# Results for crystals that contain niobium: density and mean nearest-neighbour distance

The table below lists the density and mean nearest-neighbour distance of 16 crystals that contain niobium, as calculated with WC in GPAW. The mean atomic mass listed here is derived from the formula, not computed by the workflow.

```
crystal                   density (g/cm³)  mean atomic mass (u)  mean nearest-neighbour distance (Å)
LiNbO3 (R-3)                        4.420                 29.57                                 1.93
KNbO3 (cubic perovskite)            4.741                 36.00                                 2.15
Nb2CrSi6 (C222)                     5.493                 45.15                                 2.51
Nb3Al (Pm-3n)                       7.443                 76.43                                 2.65
TiNbGe4 (F222)                      7.565                 71.88                                 2.63
Nb6As5P (P-62m)                     7.857                 80.25                                 2.58
NbAs (I4_1md)                       8.089                 83.91                                 2.61
NbAs (NiAs type)                    8.115                 83.91                                 2.61
NbN (NiAs type)                     8.521                 53.46                                 2.19
NbRhGe (half-Heusler)               8.594                 89.48                                 2.56
Nb3Sb (Pm-3n)                       9.253                100.12                                 2.70
NbAg (CsCl type)                    9.558                100.39                                 2.83
Nb3Os (Pm-3n)                      11.654                117.24                                 2.63
NbPt (CsCl type)                   14.365                143.99                                 2.79
Nb4W5 (P-3m1)                      14.481                143.42                                 2.74
TaNbW2 (Pmmm)                      16.090                160.38                                 2.78
```

Across the table, crystals with a higher density mostly have a higher mean atomic mass as well, although the link is not strict. A counterexample appears with NbN and Nb6As5P: with 8.521 g/cm³ against 7.857 g/cm³, NbN has the higher density, and still its mean atomic mass is lower, at 53.46 u compared with 80.25 u. The atoms of Nb6As5P are heavier than those of NbN, yet Nb6As5P is less dense. The reason lies in the volume, since each atom occupies 17.0 Å³ in Nb6As5P and only 10.4 Å³ in NbN, and density follows from mass divided by volume per atom. Of the crystals in the table, TaNbW2 has the highest density, at 16.090 g/cm³, and LiNbO3 the lowest density, at 4.420 g/cm³.